Calculations with r2SCAN in VASP gave the band gap on the k-point mesh and maximum atomic spin moment of 9 crystals that contain oxygen, which are collected in this table. The crystal structures had been relaxed with PBE+U before these calculations. A gap below 0.1 eV counts as zero. The mean atomic mass was taken from the formula and was not calculated.

| crystal | mean atomic mass (u) | gap on the k-point mesh (eV) | max. spin moment of an atom (μB) |
|---|---|---|---|
| Li2Mn3SnO8 (Cc) | 30 | 0.9 | 3.7 |
| Ca4Cr6MoO16 (Fmm2) | 31 | 0.6 | 2.8 |
| FeCuGe2O6 (C222) | 36 | 0.7 | 4.0 |
| LaCr4Cu3O12 (Immm) | 36 | 0.1 | 2.6 |
| Cr2InSbO6 (R3) | 44 | 1.1 | 2.9 |
| Ba2SrMn2O6 (I4/mmm) | 52 | 0.0 | 3.7 |
| Zn7NiPb2O10 (P3m1) | 55 | 0.0 | 1.6 |
| CsVW2O8 (C2/m) | 57 | 0.0 | 1.8 |
| La3CrPbO8 (Cmcm) | 62 | 0.2 | 1.0 |

- The largest maximum atomic spin moment in the table, 4.0 μB, was found for FeCuGe2O6. The smallest, 1.0 μB, was found for La3CrPbO8.
- In most cases, a larger maximum atomic spin moment went with a lower mean atomic mass.
- One counterexample was Ba2SrMn2O6, whose maximum atomic spin moment of 3.7 μB was larger than that of Ca4Cr6MoO16, at 2.8 μB. Its mean atomic mass, 52 u, was nevertheless higher than the 31 u found for Ca4Cr6MoO16.